For 6 crystals that contain yttrium, the table gives the longitudinal speed of sound, shear modulus, minimum direct gap and Poisson's ratio obtained from r2SCAN+rVV10 calculations in VASP 6.6.1.

```
crystal     structure  longitudinal speed of sound (km/s)  shear modulus (GPa)  minimum direct gap (eV)  Poisson's ratio
YN        zinc blende                                5.91                32.98                    2.537            0.374
YAlIn2N4         P2/m                                6.81               106.78                    1.234            0.248
YN          NiAs type                                7.07                95.37                    0.661            0.251
YAlGa2N4         P2/m                                7.42               111.55                    1.730            0.254
YN          rock salt                                7.70               130.74                    0.965            0.198
YSc2AlN4         P2/m                                9.12               140.10                    0.661            0.221
```

In general, a higher longitudinal speed of sound goes with a higher shear modulus in this table. Compare YN (NiAs type) and YAlIn2N4. Although the longitudinal speed of sound of YN (NiAs type) is higher (7.07 km/s against 6.81 km/s), its shear modulus (95.37 GPa) is lower than the 106.78 GPa of YAlIn2N4. The highest longitudinal speed of sound in the table belongs to YSc2AlN4 (9.12 km/s), the lowest to YN (zinc blende) (5.91 km/s). On average, the longitudinal speed of sound is 7.78 km/s for the 3 crystals that contain aluminium and 6.89 km/s for the rest.